Below are 7 point defects in crystals that contain germanium. Their distance to the site's neighbours and change in volume per atom were calculated using HSE06 as implemented in VASP 6.6.1.

<table>
<tr><th>crystal</th><th>crystal structure</th><th>defect</th><th>mean distance to neighbours (Å)</th><th>change in volume (%)</th></tr>
<tr><td>GeO2</td><td>P3_121</td><td>16.7% Se</td><td>2.306</td><td>20.520</td></tr>
<tr><td>Mg8SiGe3</td><td>Pm-3m</td><td>Bi-doped, cell of 24 atoms</td><td>2.946</td><td>2.852</td></tr>
<tr><td>GeN2</td><td>Pa-3</td><td>As-doped, cell of 24 atoms</td><td>2.078</td><td>2.282</td></tr>
<tr><td>CdGeAs2</td><td>I-42d</td><td>Bi-doped, cell of 40 atoms</td><td>2.737</td><td>1.562</td></tr>
<tr><td>Ge</td><td>diamond</td><td>Mo-doped, cell of 54 atoms</td><td>2.503</td><td>0.515</td></tr>
<tr><td>CuAgHgGeTe4</td><td>I-4</td><td>Ga-doped, cell of 40 atoms</td><td>2.700</td><td>0.402</td></tr>
<tr><td>MgCu2GeTe4</td><td>I-42m</td><td>25% As</td><td>2.436</td><td>-6.435</td></tr>
</table>

The distance to the site's neighbours and the change in volume per atom do not appear to be related here in any clear way.